## Calculated volume per atom and formation energy of crystals of space group P2_1/m that contain sulfur

The following table contains calculated volume per atom and formation energy for 10 crystals of space group P2_1/m that contain sulfur. All calculations used r2SCAN+D3(BJ) and were run in VASP 6.6.1.

```
crystal    volume per atom (Å³)  formation energy (eV/atom)
Pt2Se3S                    20.5                      -0.456
ZrSeS                      24.3                      -1.721
Mo2TeSe2S                  21.5                      -0.698
GeSeS                      21.3                      -0.254
ZrS3                       20.8                      -1.523
SnSeS                      24.7                      -0.505
Sn2Se3S                    25.6                      -0.469
ReMoS4                     18.1                      -0.744
W2Se3S                     19.9                      -0.702
HfSeS                      23.8                      -1.729
```

The data do not reveal any clear connection between the volume per atom and the formation energy. The formation energy ranges from -1.729 eV/atom for HfSeS to -0.254 eV/atom for GeSeS.